Here we have 16 crystals that contain silver, and the table gives their volume per atom, maximum zone-centre phonon frequency without LO shift and effective hole mass as we calculate them with PBEsol in GPAW 26.7.0.

```
crystal     structure  volume per atom (Å³)  max. phonon at Γ, no LO shift (cm⁻¹)  hole mass (mₑ)
CuAgBi2O4       P-6m2                  17.6                                 668.0             1.5
Ag3AsO3           R3c                  13.8                                 667.3             1.2
Cu3AgO2          R-3m                  13.8                                 619.6             0.5
Cs2AgBiF6       Fm-3m                  20.2                                 446.4             0.8
LiAgS            Cmcm                  18.4                                 409.1             1.1
AgGaS2          I-42d                  21.2                                 361.5             0.3
Ag2SnCl6        Fm-3m                  23.7                                 346.8             1.2
Cs3AgGe4         Pmmn                  35.4                                 266.6             0.4
CaAg2S2         P-3m1                  19.9                                 259.6             0.4
CuAgBrCl         P3m1                  23.5                                 242.4             0.5
Ag2SnBr6        Fm-3m                  28.7                                 230.8             1.0
AgCl         wurtzite                  25.4                                 211.9             0.7
SrAg4Se2I2     P4/mmm                  29.2                                 199.5             0.4
Ag2PbAsI         P3m1                  26.7                                 193.9             0.2
KAgCl2          P-3m1                  24.4                                 184.1             1.4
Cs2AgBiBr6      Fm-3m                  35.1                                 175.1             0.3
```

The maximum zone-centre phonon frequency without LO shift runs from 175.1 cm⁻¹ for Cs2AgBiBr6 up to 668.0 cm⁻¹ for CuAgBi2O4. The table shows a clear tendency. Crystals whose maximum zone-centre phonon frequency without LO shift is higher mostly have a volume per atom that is smaller.

One exception shows up with Cs3AgGe4 and KAgCl2: Cs3AgGe4 has the higher maximum zone-centre phonon frequency without LO shift (266.6 cm⁻¹ against 184.1 cm⁻¹), and still its volume per atom is larger, 35.4 Å³ against 24.4 Å³. The 3 crystals that contain oxygen have a mean maximum zone-centre phonon frequency without LO shift of 651.6 cm⁻¹, and the others have one of 271.4 cm⁻¹.